Crystals with the fcc structure: computed density of states near the Fermi level and Fermi velocity

The table lists the density of states near the Fermi level and Fermi velocity of 7 crystals with the fcc structure, which we calculate with PBE in ABINIT 10.8.3.

```
crystal	DOS within 0.2 eV of the Fermi level (states/eV per atom)	mean Fermi velocity (×10⁵ m/s)
Au	0.29	13.260
Nb	1.53	4.890
In	0.44	14.411
Ni	1.69	2.791
Sn	0.55	14.481
Co	1.19	3.692
K	0.78	8.009
```

The density of states near the Fermi level and the Fermi velocity tend to run in opposite directions: where the density of states near the Fermi level is higher, the Fermi velocity is usually lower. A comparison of Sn and Au runs against this tendency. Sn has the higher density of states near the Fermi level of the two (0.55 states/eV per atom against 0.29 states/eV per atom), while its Fermi velocity (14.481 ×10⁵ m/s) is higher than that of Au (13.260 ×10⁵ m/s). Among the crystals, Ni reaches the highest density of states near the Fermi level with 1.69 states/eV per atom, while Au shows the lowest density of states near the Fermi level with 0.29 states/eV per atom.